I ran LDA calculations in VASP for 10 crystals of space group Cm, and the table below gives the effective electron mass and band gap that came out of them. For the structures, I took the ones previously relaxed with r2SCAN. The column with the mean atomic mass needs no calculation, as it is fixed by the formula.

| crystal | electron mass (mₑ) | mean atomic mass (u) | band gap (eV) |
|---|---|---|---|
| AlGaIn4N6 | 0.09 | 53.3 | 0.649 |
| YGaIn4N6 | 0.11 | 58.5 | 0.615 |
| CaMg2ZnCd2Se6 | 0.14 | 71.1 | 1.299 |
| BaSrSb2O6 | 0.31 | 56.4 | 0.854 |
| NaLiY2Te4 | 0.41 | 89.8 | 0.742 |
| NaLiY2Se4 | 0.44 | 65.5 | 1.252 |
| Y2SiGeO7 | 0.47 | 35.5 | 4.335 |
| NaLiY2S4 | 0.48 | 42.0 | 1.582 |
| YScO3 | 2.24 | 36.4 | 3.706 |
| La4C4S3O | 2.42 | 59.7 | 1.848 |

No crystal in the table has an effective electron mass above that of La4C4S3O, which is 2.42 mₑ, or below that of AlGaIn4N6, which is 0.09 mₑ. The band gap follows the effective electron mass fairly well, in the sense that crystals whose effective electron mass is larger mostly have a larger band gap too. Not every pair fits, though. NaLiY2Te4 has an effective electron mass of 0.41 mₑ and CaMg2ZnCd2Se6 one of 0.14 mₑ, so NaLiY2Te4 is the one with the larger effective electron mass, and still its band gap of 0.742 eV is smaller than the 1.299 eV of CaMg2ZnCd2Se6. With each step down the group for the one element that changes, the effective electron mass decreases, as the series NaLiY2S4 0.48 mₑ, NaLiY2Se4 0.44 mₑ, NaLiY2Te4 0.41 mₑ shows.